The table below covers 11 crystals of space group P2/m. Its columns give the volume per atom and formation energy. None of these values was measured. They come from SevenNet-l3i5 calculations in SevenNet. The column for mean atomic mass needs no calculation. The formula gives it directly.

| crystal | volume per atom (Å³) | formation energy (eV/atom) | mean atomic mass (u) |
|---|---|---|---|
| NaLiO4 | 11.186 | −0.857 | 15.65 |
| SiGe3O8 | 9.260 | −1.843 | 31.16 |
| HfTi3O8 | 11.190 | −3.124 | 37.51 |
| Zr2HfGeO8 | 12.288 | −2.893 | 46.80 |
| LaYO3 | 15.343 | −3.439 | 55.16 |
| FeNi | 11.355 | −0.073 | 57.27 |
| CoCu | 11.387 | 0.097 | 61.24 |
| CoNi2Pd | 12.171 | 0.094 | 70.68 |
| CoNiRu2 | 12.648 | 0.191 | 79.94 |
| Cd6Se5S | 23.290 | −0.482 | 91.78 |
| HfNbMo2 | 17.669 | −0.015 | 115.82 |

Cd6Se5S has the largest volume per atom in the table, at 23.290 Å³. SiGe3O8 has the smallest volume per atom, at 9.260 Å³. Compare the volume per atom with the mean atomic mass. On the whole, a larger volume per atom comes with a higher mean atomic mass. Take LaYO3 and CoNi2Pd. The volume per atom of LaYO3 is larger, 15.343 Å³ against 12.171 Å³. But its mean atomic mass is lower, 55.16 u against 70.68 u. Here is a pair with almost the same volume per atom: NaLiO4 at 11.186 Å³, FeNi at 11.355 Å³. The mean atomic mass tells them apart. It is 15.65 u for NaLiO4 and 57.27 u for FeNi.